This table covers distance to the site's neighbours and change in volume per atom for 11 point defects in crystals that contain nitrogen. The numbers come from calculations. They were run in the unnamed code with PBE.

| crystal | crystal structure | defect | mean distance to neighbours (Å) | change in volume (%) |
|---|---|---|---|---|
| Hf5C2N3 | R-3m | S-doped, cell of 30 atoms | 2.51 | 3.12 |
| GaInN2 | R3m | Sn-doped, cell of 28 atoms | 2.14 | 2.74 |
| VW2N3 | Amm2 | 10% Sn | 2.34 | 2.42 |
| Mn3SnN | R-3m | O-doped, cell of 30 atoms | 2.05 | 1.43 |
| NbMoN2 | P-6m2 | 25% C | 2.22 | 0.82 |
| ZrHfN | Pmn2_1 | 12.5% C | 2.28 | 0.69 |
| CrMo7N8 | Cm | C-doped, cell of 32 atoms | 2.14 | 0.23 |
| Hf2CN | C2/m | 25% O | 2.35 | 0.22 |
| Hf3ZnN | Cmcm | O-doped, cell of 30 atoms | 2.29 | -0.06 |
| B2PN | P3m1 | Si-doped, cell of 36 atoms | 1.94 | -0.11 |
| YScInN3 | P3m1 | Ti-doped, cell of 24 atoms | 2.24 | -2.91 |

The distance to the site's neighbours and the change in volume per atom show no clear relation in this table. A similar distance to the site's neighbours does not mean a similar change in volume per atom. NbMoN2 with 25% C has 2.22 Å and Ti-doped YScInN3 has 2.24 Å. Yet their change in volume per atom values are 0.82 % and -2.91 %.